For each of 9 point defects in crystals that contain iron, the table gives change in volume per atom, density of states near the Fermi level, distance to the site's neighbours and maximum atomic spin moment. Values are results of PBEsol calculations carried out with the unnamed code.

```
crystal     crystal structure                      defect  change in volume (%)  DOS within 0.4 eV of the Fermi level (states/eV per atom)  mean distance to neighbours (Å)  max. spin moment of an atom (μB)
Ba2NbFeO6              P4/mmm  Ca-doped, cell of 30 atoms                  -1.5                                                        0.2                             2.81                              3.06
Fe4CoNi2Pt             P4/mmm   B-doped, cell of 32 atoms                  -1.3                                                        0.9                             2.53                              2.59
RbFe2Bi2               I4/mmm                      25% Sb                  -1.2                                                        0.5                             2.61                              2.22
FeSb2                  I4/mcm  Co-doped, cell of 24 atoms                  -0.2                                                        0.8                             2.75                              1.41
FeCoPt2                  Cmmm                    12.5% Ni                  -0.1                                                        1.0                             2.65                              3.00
MnFeNi6                 Fm-3m  Co-doped, cell of 32 atoms                  -0.1                                                        0.9                             2.47                              3.06
FeCo5                   P-6m2                    2.22% Ni                   0.1                                                        1.2                             2.45                              2.14
Fe2Ni                    Immm  Al-doped, cell of 27 atoms                   0.3                                                        1.0                             2.53                              2.55
Fe3Co4Ni5                Amm2  Ru-doped, cell of 24 atoms                   1.3                                                        1.0                             2.50                              2.68
```

There is a tendency for the density of states near the Fermi level to be higher in crystals whose change in volume per atom is larger, with some exceptions. The tendency does not hold for Ru-doped Fe3Co4Ni5 compared with FeCo5 with 2.22% Ni. With a larger change in volume per atom (1.3 %, against 0.1 % for FeCo5 with 2.22% Ni), Ru-doped Fe3Co4Ni5 has a lower density of states near the Fermi level, 1.0 states/eV per atom against 1.2 states/eV per atom. The largest change in volume per atom in the table belongs to Ru-doped Fe3Co4Ni5 (1.3 %), the smallest to Ca-doped Ba2NbFeO6 (-1.5 %).